## Crystals of space group Pmma and their calculated Fermi velocity, mean nearest-neighbour distance and Young's modulus

Below are the Fermi velocity, mean nearest-neighbour distance and Young's modulus of 9 crystals of space group Pmma. They were calculated with PBEsol. The program was VASP 6.6.1. The column for mean atomic mass needs no calculation. It is taken from the chemical formula.

```
crystal  mean Fermi velocity (×10⁵ m/s)  mean nearest-neighbour distance (Å)  mean atomic mass (u)  Young's modulus (GPa)
VPt                               3.295                                2.651                123.01                    340
RuW                               3.832                                2.675                142.45                    279
PtRe                              3.677                                2.687                190.65                    392
PtMo                              3.783                                2.718                145.52                    402
PtW                               4.020                                2.734                189.46                    423
TaPt                              4.028                                2.776                188.01                    315
CdAu                             11.540                                2.902                154.69                     63
MgCd                              9.668                                3.017                 68.36                     58
SrCa                              2.320                                3.975                 63.85                     21
```

In most cases, the crystal with the higher Young's modulus also has the higher mean atomic mass. VPt and CdAu form an exception. VPt has the higher Young's modulus of the two, with 340 GPa against 63 GPa. Its mean atomic mass, however, is lower, with 123.01 u against 154.69 u.

The Young's modulus ranges from 21 GPa for SrCa to 423 GPa for PtW. Consider the 5 crystals that contain platinum. Their Young's modulus has a mean of 374 GPa. The other crystals have a mean Young's modulus of 105 GPa.